### Maximum shift of a host atom and defect formation energy of nitrogen vacancies: calculated values

For 6 nitrogen vacancies, I calculated the maximum shift of a host atom and defect formation energy with r2SCAN in the unnamed plane-wave code. The results are in the table below.

```
crystal	crystal structure	defect	max. shift of a host atom (Å)	defect formation energy (eV)
Si3Ge3N8	Cc	N vacancy (site 6 of 8), cell of 27 atoms	0.214	4.793
ZrHfN2	P-6m2	N vacancy, cell of 47 atoms	0.085	3.655
Hf2Ti2C3N	R-3m	N vacancy, cell of 31 atoms	0.087	2.895
Zr3SiGe2N8	Imm2	N vacancy (next to 1 Ge and 3 Zr), cell of 27 atoms	0.622	2.813
NbMoN2	P-6m2	N vacancy, cell of 35 atoms	0.074	1.858
Ga2In2AsN3	R3m	N vacancy (next to 1 Ga), cell of 31 atoms	0.434	1.742
```

As far as this table shows, the defect formation energy gives no clear indication of the maximum shift of a host atom.